Niobium vacancies: calculated outward shift of the neighbours and maximum shift of a host atom

This table holds the outward shift of the neighbours and maximum shift of a host atom that I calculated for 9 niobium vacancies. The calculations were done with PBE in Quantum ESPRESSO 7.5.

| crystal | crystal structure | defect | mean outward shift of neighbours (Å) | max. shift of a host atom (Å) |
|---|---|---|---|---|
| Ti3NbSi4 | Pmmm | Nb vacancy, cell of 31 atoms | -0.07 | 0.10 |
| Nb4CoP | P4/mcc | Nb vacancy, cell of 23 atoms | -0.02 | 0.17 |
| Nb4CN3 | Cm | Nb vacancy (next to 1 C and 5 N), cell of 23 atoms | 0.15 | 0.19 |
| NbSi2 | P6_222 | Nb vacancy, cell of 26 atoms | -0.06 | 0.16 |
| NbS2 | – | Nb vacancy, sheet, cell of 35 atoms | 0.20 | 0.20 |
| NbN | WC type | Nb vacancy, cell of 35 atoms | 0.11 | 0.16 |
| NbCr2 | cubic Laves | Nb vacancy, cell of 23 atoms | -0.04 | 0.08 |
| NbO2 | I4_1/a | Nb vacancy, cell of 23 atoms | 0.16 | 0.44 |
| TiNbRu2 | Heusler | Nb vacancy, cell of 31 atoms | 0.00 | 0.11 |

The maximum shift of a host atom and the outward shift of the neighbours tend to rise together: a larger maximum shift of a host atom usually comes with a larger outward shift of the neighbours. This does not hold for the Nb vacancy in Nb4CoP and the Nb vacancy in NbN. Although the Nb vacancy in Nb4CoP has the larger maximum shift of a host atom (0.17 Å against 0.16 Å), its outward shift of the neighbours of -0.02 Å is smaller than that of the Nb vacancy in NbN, 0.11 Å.